Selected point defects in crystals that contain oxygen and their calculated change in volume per atom, maximum gap near the Fermi level and distance to the site's neighbours

This table gives calculated values of the change in volume per atom, maximum gap near the Fermi level and distance to the site's neighbours for 8 point defects in crystals that contain oxygen. The calculations used PBE and were carried out in VASP 6.6.1.

<table>
<tr><th>crystal</th><th>crystal structure</th><th>defect</th><th>change in volume (%)</th><th>max. gap near the Fermi level (eV)</th><th>mean distance to neighbours (Å)</th></tr>
<tr><td>SiGeO4</td><td>C2</td><td>Cl-doped, cell of 36 atoms</td><td>4.241</td><td>3.809</td><td>2.2465</td></tr>
<tr><td>Mg3ZnO4</td><td>P3m1</td><td>In-doped, cell of 32 atoms</td><td>2.782</td><td>1.770</td><td>2.1374</td></tr>
<tr><td>ZnSnO3</td><td>C2/m</td><td>Ta-doped, cell of 30 atoms</td><td>1.053</td><td>0.841</td><td>2.0558</td></tr>
<tr><td>MgZnO2</td><td>P3m1</td><td>8.33% N, +0.8% biaxial strain in the (0001) plane</td><td>1.011</td><td>1.457</td><td>2.0342</td></tr>
<tr><td>HfO2</td><td>P4_2/nmc</td><td>Nb-doped, cell of 24 atoms</td><td>-0.495</td><td>3.286</td><td>2.0138</td></tr>
<tr><td>Ba2HfTiO6</td><td>Fm-3m</td><td>Ga-doped, cell of 40 atoms</td><td>-0.967</td><td>2.474</td><td>2.0855</td></tr>
<tr><td>ZrO2</td><td>Pnma</td><td>Nb-doped, cell of 24 atoms</td><td>-1.031</td><td>3.715</td><td>2.0003</td></tr>
<tr><td>Ba3SrNb2O9</td><td>P-3m1</td><td>Ge-doped, cell of 30 atoms</td><td>-2.135</td><td>2.845</td><td>1.8679</td></tr>
</table>

A larger change in volume per atom is, for the most part, accompanied by a larger distance to the site's neighbours. A counterexample is provided by MgZnO2 with 8.33% N and Ga-doped Ba2HfTiO6. With a change in volume per atom of 1.011 %, MgZnO2 with 8.33% N exceeds the -0.967 % of Ga-doped Ba2HfTiO6 in this respect, yet its distance to the site's neighbours is smaller: 2.0342 Å, as opposed to 2.0855 Å for Ga-doped Ba2HfTiO6. The values of the distance to the site's neighbours span the interval between 1.8679 Å, found for Ge-doped Ba3SrNb2O9, and 2.2465 Å, found for Cl-doped SiGeO4.